**Calculated outward shift of the neighbours, maximum shift of a host atom and defect formation energy of point defects in crystals that contain aluminium**

This table collects the outward shift of the neighbours, maximum shift of a host atom and defect formation energy of 12 point defects in crystals that contain aluminium. Each value was calculated in GPAW with PBEsol.

\begin{tabular}{lrrrrr}
\hline
crystal & crystal structure & defect & mean outward shift of neighbours (Å) & max. shift of a host atom (Å) & defect formation energy (eV) \\
\hline
AlGa7As8 & Pm & As-on-Ga antisite (site 5 of 5), cell of 32 atoms & 0.13 & 0.15 & 1.94 \\
AlAs & Imm2 & As-on-Al antisite, −1.6\% biaxial strain in the (110) plane, cell of 32 atoms & 0.13 & 0.18 & 3.12 \\
Ga3AlAs4 & Amm2 & As-on-Al antisite, cell of 32 atoms & 0.12 & 0.14 & 2.30 \\
AlCuO2 & P6\_3/mmc & Cu-on-Al antisite, cell of 32 atoms & 0.08 & 0.08 & 6.54 \\
Ba3Al2Si2 & Immm & Al-on-Si antisite, cell of 35 atoms & 0.06 & 0.07 & 0.96 \\
Al3As2P & I-4m2 & P-on-Al antisite (next to 4 As), cell of 30 atoms & 0.05 & 0.05 & 2.62 \\
AlGa2As3 & Cmc2\_1 & Al-on-As antisite (next to 1 Al and 3 Ga), cell of 24 atoms & 0.04 & 0.14 & 2.64 \\
BaAl9Fe2 & P6/mmm & Al vacancy (10-fold site), cell of 23 atoms & 0.00 & 0.08 & 2.15 \\
Ti4AlInC2 & P-6m2 & Ti-on-In antisite, −1.5\% biaxial strain in the (0001) plane, cell of 32 atoms & -0.01 & 0.03 & 1.04 \\
HfAl3 & I4/mmm & Al vacancy (site 1 of 3), cell of 31 atoms & -0.02 & 0.05 & 1.74 \\
Al & hcp & Al vacancy, cell of 47 atoms & -0.04 & 0.05 & 0.64 \\
AlInCu2O4 & P-3m1 & Al-on-Cu antisite, cell of 32 atoms & -0.07 & 0.17 & -0.79 \\
\hline
\end{tabular}

For most pairs of crystals, the one with the higher defect formation energy also has the larger outward shift of the neighbours. The comparison of the Al-on-As antisite in AlGa2As3 with the As-on-Ga antisite in AlGa7As8 departs from the trend: the defect formation energy is 2.64 eV for the Al-on-As antisite in AlGa2As3 and 1.94 eV for the As-on-Ga antisite in AlGa7As8, but the outward shift of the neighbours is 0.04 Å and 0.13 Å, so the Al-on-As antisite in AlGa2As3 has the smaller value. The highest defect formation energy in the table belongs to the Cu-on-Al antisite in AlCuO2 (6.54 eV), the lowest to the Al-on-Cu antisite in AlInCu2O4 (−0.79 eV). Defect energies here refer to neutral defects and to atoms exchanged with the pure elements.